## Computed elastic constant C11, shear modulus and formation energy for crystals of space group I4_1/amd

Here we have 12 crystals of space group I4_1/amd, and for each one the table lists the elastic constant C11, shear modulus and formation energy, all calculated with PET-OMat-S in UPET.

```
crystal   C11 (GPa)  shear modulus (GPa)  formation energy (eV/atom)
TiSiS4       117.10                 40.4                     -0.7585
MoB          494.75                166.1                     -0.4962
ZrHfN2       501.19                133.1                     -1.8153
ScZn2        111.18                 22.4                     -0.2509
HfNiN2       394.79                 64.1                     -0.7784
WB           531.23                172.6                     -0.3471
HfZnN2       373.85                 89.9                     -0.9836
Co3Ni2Pt     242.31                 93.8                     -0.0343
NiPd         208.06                 55.3                      0.0301
Si2Ge        159.26                 55.7                      0.0179
MnB          379.24                160.6                     -0.5235
SrAg2S2       58.96                 15.5                     -0.9187
```

Most of the time, the crystal with the higher elastic constant C11 is also the one with the higher shear modulus. One exception is HfNiN2 against Co3Ni2Pt: HfNiN2 has the higher elastic constant C11 (394.79 GPa against 242.31 GPa), yet its shear modulus is lower, 64.1 GPa against 93.8 GPa. On average, the 3 crystals that contain boron come to an elastic constant C11 of 468.41 GPa, while the remaining crystals average 240.74 GPa.